We report the mean nearest-neighbour distance and band gap of 13 crystals that contain zinc, calculated at the rVV10 level with Quantum ESPRESSO. Mean atomic mass is derived from composition, not from the calculations.

| crystal | structure | mean nearest-neighbour distance (Å) | mean atomic mass (u) | band gap (eV) |
|---|---|---|---|---|
| ZnAu | CsCl type | 2.780 | 131 | 0.0 |
| ZnAg | CsCl type | 2.776 | 87 | 0.0 |
| ZnCu | CsCl type | 2.579 | 64 | 0.0 |
| SrZn2N2 | P-3m1 | 2.265 | 49 | 0.4 |
| SrZn2P2 | P-3m1 | 2.598 | 56 | 0.7 |
| ZnSe | wurtzite | 2.492 | 72 | 0.9 |
| Zn2SeS | P3m1 | 2.391 | 60 | 1.2 |
| LiZnP | half-Heusler | 2.503 | 34 | 1.3 |
| ZnPbO2 | P4mm | 2.140 | 76 | 1.5 |
| ZnS | P6_3mc | 2.363 | 49 | 1.8 |
| ZnWO4 | I4_1/a | 1.871 | 52 | 1.9 |
| ZnWO4 | C2/c | 1.873 | 52 | 3.0 |
| ZnPb2F6 | I4/mmm | 2.237 | 66 | 3.5 |

With a mean nearest-neighbour distance of 2.265 Å, SrZn2N2 is close to ZnPb2F6 (2.237 Å). Their band gaps, however, are 0.4 eV and 3.5 eV. In general, band gap falls as mean nearest-neighbour distance rises in this set. Compared with SrZn2N2, LiZnP has a larger mean nearest-neighbour distance (2.503 Å versus 2.265 Å) and yet a larger band gap (1.3 eV versus 0.4 eV). The 3 crystals that contain oxygen have a mean band gap of 2.1 eV, the others 1.0 eV.